**Sheets that contain sulfur with their computed electron affinity and band gap**

This entry collects 8 sheets that contain sulfur. For each one, the electron affinity and band gap were calculated with rVV10, and the runs were done in Quantum ESPRESSO. Be aware that the structures were not relaxed with the same method. The relaxation was done earlier with PBE+D3(BJ).

```
crystal	form	electron affinity (eV)	band gap (eV)
PtS2	4 layers	5.04	0.43
HfSeS	3 layers	5.16	0.65
Mo2Se3S	2 layers	4.00	0.95
Sb2S3	2 layers	4.95	1.03
WS2	2 layers	4.07	1.33
SnS2	single layer	5.35	1.51
MoS2	single layer	4.27	1.79
WMoS4	single layer	4.15	1.79
```

For the 3 entries that contain molybdenum, the band gap averages 1.51 eV. For all other entries the average is 0.99 eV. Knowing the band gap of a crystal here tells you little about its electron affinity, because the two do not track each other in any clear way.